Crystals that contain gallium, calculated effective electron masses

We calculated the effective electron masses of 11 crystals that contain gallium with PBE, using Quantum ESPRESSO. The results are collected in the table. Unlike the other columns, the mean atomic mass followed directly from the formula.

```
crystal           electron mass (mₑ)  mean atomic mass (u)
AlGa2As3 (Imm2)                0.043                 65.20
Ga3InP4 (R3m)                  0.085                 55.99
Ga2InN3 (Cm)                   0.088                 49.38
AlGa3Se6 (Cm)                  0.183                 71.00
Al2GaInO6 (Cm)                 0.281                 33.45
ScAl2GaN4 (Cm)                 0.283                 28.08
Y3Sc2GaN6 (P3m1)               0.286                 42.53
Al2Ga3P5 (I-4m2)               0.312                 41.80
LiGaO2 (Pna2_1)                0.405                 27.17
Al2GaB2N5 (R3m)                0.416                 21.53
ScGaO3 (C2/m)                  0.438                 32.54
```

The largest effective electron mass in the table was found for ScGaO3, at 0.438 mₑ. The smallest effective electron mass was that of AlGa2As3, at 0.043 mₑ. As a tendency, a larger effective electron mass went with a lower mean atomic mass in this table. An exception to this was found in AlGa3Se6 compared with Ga3InP4: 0.183 mₑ against 0.085 mₑ for the effective electron mass, which is larger for AlGa3Se6, but 71.00 u against 55.99 u for the mean atomic mass, which is higher for AlGa3Se6. Taking only the 3 crystals that contain oxygen gave a mean effective electron mass of 0.375 mₑ. The other crystals averaged 0.212 mₑ.